The band gap, mean nearest-neighbour distance and density were calculated for 13 crystals that contain calcium. The method is r2SCAN+rVV10. The program is the unnamed code. Mean atomic mass is fixed by the formula. It is not an output of the calculations.

```
crystal	structure	band gap (eV)	mean nearest-neighbour distance (Å)	mean atomic mass (u)	density (g/cm³)
SrCaCd4Sb4	C2/m	0.46	2.95	106.44	6.023
Ca3Ag3SbAs2	P-62m	0.00	2.86	79.49	5.977
CaZnSn2O4	P4mm	1.67	2.13	50.86	5.722
Ca3Ga8	Immm	0.00	2.68	61.64	4.886
Ca2ZrGeO6	Amm2	3.76	1.96	34.00	4.455
BaCaNCl	R3m	1.93	2.66	56.72	4.177
Ca2ScVO6	I4/m	1.95	1.99	27.20	3.985
Ca4Sb2O	I4/mmm	1.23	2.67	59.98	3.948
BaCaSi4	P-3m1	0.00	2.66	48.29	3.475
CaO	rock salt	4.16	2.39	28.04	3.410
Ca3MgO4	P4/mmm	4.35	2.23	26.07	3.404
CaF2	fluorite	7.97	2.35	26.02	3.262
CaCl2	CdI2 type	5.75	2.74	36.99	2.228
```

The mean nearest-neighbour distance and the mean atomic mass tend to rise together. A larger mean nearest-neighbour distance mostly goes with a higher mean atomic mass. One exception is CaF2. It has a larger mean nearest-neighbour distance than Ca2ZrGeO6 (2.35 Å against 1.96 Å), but a lower mean atomic mass (26.02 u against 34.00 u). The largest value of the mean nearest-neighbour distance is 2.95 Å, for SrCaCd4Sb4. The smallest is 1.96 Å, for Ca2ZrGeO6. Calculations like these cannot tell whether every crystal here can be made. Some are known only on paper.